# Table of cohesive energies for crystals of two elements

Listed below are the cohesive energies of 6 crystals of two elements. The numbers come from calculations with PBE+D4 as the method and the unnamed code as the code. Mean atomic masses were worked out from the formulas and do not depend on the method of calculation.

```
crystal,structure,cohesive energy (eV/atom),mean atomic mass (u)
CoSb,NiAs type,4.54,90.3
CsCl,CsCl type,3.18,84.2
RuAl,CsCl type,6.21,64.0
CoSi2,fluorite,5.64,38.4
ZrB2,AlB2 type,7.57,37.6
AlB2,AlB2 type,5.69,16.2
```

No crystal here exceeds ZrB2 in cohesive energy, which reaches 7.57 eV/atom, and none falls below CsCl, which comes to 3.18 eV/atom. Crystals with a higher cohesive energy tend to have a lower mean atomic mass. The tendency does not hold for CoSb compared with CsCl. With 4.54 eV/atom its cohesive energy is higher than the 3.18 eV/atom of CsCl, while its mean atomic mass of 90.3 u is higher than 84.2 u.